Minimum direct gaps for a set of crystals of space group C2/m that contain oxygen

GPAW 26.7.0 was used to compute the minimum direct gaps of 13 crystals of space group C2/m that contain oxygen with PBEsol. The table collects the results. The structures themselves were not relaxed here. That was done before, with LDA. One column needs no calculation. The mean atomic mass comes straight from the formula.

\begin{tabular}{lrr}
\hline
crystal & minimum direct gap (eV) & mean atomic mass (u) \\
\hline
MgSn2O4 & 0.988 & 47 \\
MgSiO3 & 5.050 & 20 \\
Ba4TiSnO8 & 2.976 & 60 \\
ScInCu2O4 & 1.346 & 44 \\
SnC3O8 & 0.900 & 24 \\
Ba4HfSnO8 & 3.621 & 70 \\
Si3SnO8 & 3.598 & 28 \\
Li3Zn2SbO6 & 2.848 & 31 \\
Ta2O5 & 2.043 & 63 \\
Ti3SnO8 & 1.736 & 33 \\
Li2MnO3 & 1.837 & 19 \\
Ba4ZrSnO8 & 3.646 & 63 \\
ZrSiGe2O8 & 2.271 & 33 \\
\hline
\end{tabular}

The mean atomic mass and the minimum direct gap vary here without a clear connection. On average, the minimum direct gap is 3.640 eV for the 3 crystals that contain silicon, and 2.194 eV for the others.